# Table of shear modulus, formation energy, elastic constant C44 and elastic constant C13 for crystals that contain scandium

The following shear modulus, formation energy, elastic constant C44 and elastic constant C13 of 18 crystals that contain scandium were calculated with MACE at the MACE-MPA-0 level.

```
crystal      structure  shear modulus (GPa)  formation energy (eV/atom)  C44 (GPa)  C13 (GPa)
LaScB2Se6          R-3                15.91                     −0.8807       16.3      34.84
Sc4GaIn          P-6m2                40.95                     −0.4194       51.1      35.60
ScBiTeO2          I4mm                26.67                     −1.9155       10.9      47.33
ScGaAg2S4        I-42m                12.80                     −0.7967       19.1      47.91
YSc2Al2P5          R3m                49.41                     −0.9673       44.7      58.31
Sc2CoSn         P4/mmm                36.95                     −0.4654       34.3      63.66
Sc2GaInO6        P-3m1                41.90                     −2.6344       64.3      76.34
Sc2AlBiO6          R32                36.36                     −2.7425       22.1      81.06
ScBO3             R-3c                75.64                     −3.1795       64.8      88.26
Sc3AlInN5          R3m               118.89                     −1.3143      106.5      91.69
ScTaPd2Sn2         R3m                39.37                     −0.5125       36.3      92.42
Sc3ZnGaCdO8        R3m                56.42                     −2.7033       47.7      95.38
Sc2TiSbO6           R3                45.58                     −2.8753       52.7      99.87
La2ScAlO6          R-3                69.47                     −3.5580       56.7     100.18
Sc4InN5           I4/m               139.11                     −1.5146      151.9     101.28
ScAlIn2N4          I-4                52.55                     −0.7188       71.2     102.93
LuScTi2O6        P-3m1                58.01                     −3.3491       67.0     119.97
ScHfTaO6        P4_2nm                97.13                     −3.4657       96.0     134.73
```

Where the elastic constant C44 is higher, the shear modulus is mostly higher too. Compare Sc2GaInO6 with Sc3ZnGaCdO8: the elastic constant C44 is 64.3 GPa against 47.7 GPa, while the shear modulus is 41.90 GPa against 56.42 GPa, so the shear modulus of Sc2GaInO6 is lower despite its higher elastic constant C44. The comparison of ScAlIn2N4 with La2ScAlO6 gives one more exception. Although ScAlIn2N4 has the higher elastic constant C44 of the two, 71.2 GPa against 56.7 GPa, its shear modulus of 52.55 GPa is lower than the 69.47 GPa found for La2ScAlO6.